This section treats 7 lithium-doped crystals. The table gives their maximum gap near the Fermi level, maximum atomic spin moment and change in volume per atom, each computed with r2SCAN in the unnamed plane-wave code.

<table>
<tr><th>crystal</th><th>crystal structure</th><th>defect</th><th>max. gap near the Fermi level (eV)</th><th>max. spin moment of an atom (μB)</th><th>change in volume (%)</th></tr>
<tr><td>Ge3N4</td><td>P6_3/m</td><td>Li-doped, cell of 42 atoms</td><td>1.505</td><td>0.6</td><td>1.01</td></tr>
<tr><td>SiC</td><td>wurtzite</td><td>Li-doped, cell of 72 atoms</td><td>1.604</td><td>0.4</td><td>0.69</td></tr>
<tr><td>GeO2</td><td>rutile</td><td>Li-doped, cell of 24 atoms</td><td>2.351</td><td>0.4</td><td>1.41</td></tr>
<tr><td>AlN</td><td>zinc blende</td><td>Li-doped, cell of 54 atoms</td><td>3.158</td><td>0.3</td><td>0.65</td></tr>
<tr><td>ZnSiN2</td><td>I-42d</td><td>Li-doped, cell of 32 atoms</td><td>3.758</td><td>0.1</td><td>−0.09</td></tr>
<tr><td>MgS</td><td>P6_3mc</td><td>Li-doped, cell of 48 atoms</td><td>3.913</td><td>0.2</td><td>−0.10</td></tr>
<tr><td>MgO2</td><td>Pa-3</td><td>Li-doped, cell of 48 atoms</td><td>4.470</td><td>0.1</td><td>−0.06</td></tr>
</table>

For the maximum gap near the Fermi level, Li-doped MgO2 marks the upper end of the table at 4.470 eV, and Li-doped Ge3N4 marks the lower end at 1.505 eV. The table shows a general tendency for the maximum gap near the Fermi level to drop as the maximum atomic spin moment grows. One exception concerns Li-doped MgS and Li-doped ZnSiN2: Li-doped MgS has the larger maximum atomic spin moment, 0.2 μB compared with 0.1 μB, but its maximum gap near the Fermi level, 3.913 eV, is larger than the 3.758 eV of Li-doped ZnSiN2.